Table of distance to the site's neighbours and change in volume per atom for cadmium-doped crystals

The table lists the calculated distance to the site's neighbours and change in volume per atom of 10 cadmium-doped crystals, obtained with SevenNet-l3i5+D3(BJ) in SevenNet.

| crystal | crystal structure | defect | mean distance to neighbours (Å) | change in volume (%) |
|---|---|---|---|---|
| YScN2 | C2/m | Cd-doped, cell of 32 atoms | 2.45 | −1.06 |
| AlGaInAs3 | P3m1 | Cd-doped, cell of 24 atoms | 2.58 | −0.52 |
| In2AsP | R3m | Cd-doped, cell of 28 atoms | 2.58 | −0.50 |
| GaIn3Se2S2 | P3m1 | Cd-doped, cell of 32 atoms | 2.61 | 0.10 |
| InSe | R3m | Cd-doped, cell of 28 atoms | 2.71 | 0.34 |
| AlGa5P6 | P3m1 | Cd-doped, cell of 48 atoms | 2.50 | 0.87 |
| Al3GaO6 | R3 | Cd-doped, cell of 40 atoms | 2.23 | 3.32 |
| ScAlGaInO6 | R3 | Cd-doped, cell of 40 atoms | 2.25 | 3.66 |
| Ga4GeO8 | C2/m | Cd-doped, cell of 26 atoms | 2.23 | 4.38 |
| ScAlO3 | R3c | Cd-doped, cell of 40 atoms | 2.22 | 4.84 |

A larger change in volume per atom mostly goes with a smaller distance to the site's neighbours. One exception is Cd-doped InSe, whose change in volume per atom (0.34 %) is larger than that of Cd-doped YScN2 (−1.06 %) while its distance to the site's neighbours (2.71 Å) is larger than that of Cd-doped YScN2 (2.45 Å). The distance to the site's neighbours ranges from 2.22 Å for Cd-doped ScAlO3 to 2.71 Å for Cd-doped InSe. For the 4 crystals that contain oxygen, the mean distance to the site's neighbours is 2.23 Å, compared with 2.57 Å for the rest.